Density and mean nearest-neighbour distance were calculated for 10 crystals that contain bismuth with PBE+D3(BJ) in VASP 6.6.1 and are collected below.

| crystal | density (g/cm³) | mean nearest-neighbour distance (Å) |
|---|---|---|
| NbBiCl8 (P2) | 3.4 | 2.3993 |
| BiSbS3 (C2/m) | 5.9 | 2.5690 |
| AgBiBr4 (R-3m) | 6.1 | 2.9103 |
| CuBiS2 (Pnma) | 6.5 | 2.3621 |
| InBiTe2S (Cm) | 7.0 | 2.8711 |
| Bi4Se3S3 (P2/m) | 7.2 | 2.8104 |
| BiSbTe2 (P3m1) | 7.4 | 3.0501 |
| Bi3SbTe5Se (Pm) | 7.5 | 3.0120 |
| Bi3SbTe6 (Cm) | 7.6 | 3.0691 |
| Bi4Se3 (R-3m) | 8.5 | 2.9605 |

Where the mean nearest-neighbour distance is larger, the density is mostly higher too. Counterexample: mean nearest-neighbour distance of BiSbS3 is larger than that of CuBiS2 (2.5690 Å, 2.3621 Å), yet the density of BiSbS3 is lower (5.9 g/cm³, 6.5 g/cm³).